Below are band gap, electron affinity and ionisation energy of 14 films that contain oxygen, all computed with r2SCAN in GPAW 26.7.0. Structures were relaxed beforehand with PBE.

```
crystal        crystal structure    film  band gap (eV)  electron affinity (eV)  ionisation energy (eV)
HfGeO4(100)                 Cmmm  13.1 Å            1.5                     6.8                   8.308
Ga2O3(100)                  C2/m  18.2 Å            2.6                     4.8                   7.417
HfO2(100)               P4_2/nmc   9.0 Å            3.6                     1.7                   5.267
ScPO4(110)              I4_1/amd   9.4 Å            4.6                     3.6                   8.214
Tl6TeO6(0001)                R-3  11.2 Å            2.0                     2.6                   4.550
SiO2(001)               P4_12_12  12.4 Å            4.3                     4.1                   8.438
GeO2(100)                 rutile   6.7 Å            2.6                     6.3                   8.881
Y2O3(0001)                 P-3m1  11.8 Å            4.7                     1.9                   6.641
LiAlO2(11-20)               R-3m   8.5 Å            4.2                     2.0                   6.147
Li2O(111)           antifluorite   8.0 Å            3.4                     0.7                   4.134
HfCdO3(001)                 C2/m  14.1 Å            3.1                     3.3                   6.409
BeO(100)                P4_2/mnm  11.6 Å            6.5                     0.7                   7.231
TiO2(001)               P4_2/mnm   5.9 Å            3.1                     4.1                   7.207
HfSnO4(010)               P2_1/m   7.0 Å            3.4                     4.1                   7.515
```

The ionisation energy of HfGeO4(100) (8.308 eV) is close to that of SiO2(001) (8.438 eV). Their electron affinities, 6.8 eV and 4.1 eV, are not. Crystals with a higher ionisation energy mostly have a larger electron affinity as well. Compare BeO(100) with Tl6TeO6(0001). With 7.231 eV, BeO(100) has the higher ionisation energy (against 4.550 eV), yet its electron affinity of 0.7 eV is smaller than the 2.6 eV of Tl6TeO6(0001).